### On the mean nearest-neighbour distance, effective hole mass and lattice parameter b of crystals of space group Pm that contain sulfur

Using VASP with PBE+D3(BJ), we computed mean nearest-neighbour distance, effective hole mass and lattice parameter b for 14 crystals of space group Pm that contain sulfur. The values follow.

| crystal | mean nearest-neighbour distance (Å) | hole mass (mₑ) | b (Å) |
|---|---|---|---|
| Bi4Sb4TeSe5S6 | 2.791 | 0.46 | 4.034 |
| In4TeSe2S | 2.643 | 0.14 | 4.076 |
| SnSeS | 2.629 | 0.88 | 3.757 |
| Sb8TeSe5S6 | 2.622 | 0.57 | 3.936 |
| Sn2SeS3 | 2.607 | 0.73 | 3.712 |
| ZrHf3Se3S5 | 2.567 | 0.29 | 3.652 |
| Ga4In4Se7S | 2.548 | 0.16 | 3.873 |
| PtSn3Se3S5 | 2.542 | 0.57 | 3.705 |
| W3MoTe2Se5S | 2.532 | 0.99 | 3.320 |
| W3MoSe6S2 | 2.492 | 0.83 | 3.247 |
| Mo4TeSe2S5 | 2.447 | 0.90 | 3.222 |
| W4Se3S5 | 2.438 | 0.71 | 3.201 |
| TaReS4 | 2.401 | 0.74 | 3.184 |
| Al4Se3S | 2.400 | 0.46 | 3.687 |

Bi4Sb4TeSe5S6 shows the largest mean nearest-neighbour distance here (2.791 Å), while Al4Se3S shows the smallest (2.400 Å). Broadly, a crystal with a larger lattice parameter b also has a larger mean nearest-neighbour distance. One case against the tendency is Al4Se3S versus W3MoSe6S2: lattice parameter b 3.687 Å against 3.247 Å, but mean nearest-neighbour distance 2.400 Å against 2.492 Å, so the mean nearest-neighbour distance of Al4Se3S is smaller.